# Calculation of ionisation energy, band gap and electron affinity for films that contain oxygen

Listed below are the ionisation energy, band gap and electron affinity of 7 films that contain oxygen. All values were calculated at the PBEsol level, with Quantum ESPRESSO used throughout. The geometries used were obtained from a preceding relaxation with r2SCAN.

```
crystal       crystal structure    film  ionisation energy (eV)  band gap (eV)  electron affinity (eV)
NaCNO(11-20)                R3m   5.2 Å                    5.98           4.43                     1.5
Al2O3(100)                 C2/m   5.8 Å                    7.00           4.35                     2.7
Li2O(111)          antifluorite  10.5 Å                    3.92           3.01                     0.9
SiO2(110)                C222_1   8.8 Å                    7.04           2.79                     4.3
TiO2(010)                  Pbcn   8.4 Å                    7.15           2.63                     4.5
NaNO2(110)                 Imm2  15.2 Å                    5.67           2.34                     3.3
HfSiO4(010)                Cmmm   6.6 Å                    7.28           2.18                     5.1
```

Of all entries, NaCNO(11-20) has the largest band gap and HfSiO4(010) the smallest, with 4.43 eV and 2.18 eV respectively. A tendency is observed for the electron affinity to be smaller where the band gap is larger. A departure from this tendency is seen for NaCNO(11-20) and Li2O(111). Although the band gap of NaCNO(11-20) (4.43 eV) is larger than that of Li2O(111) (3.01 eV), its electron affinity is larger, at 1.5 eV against 0.9 eV.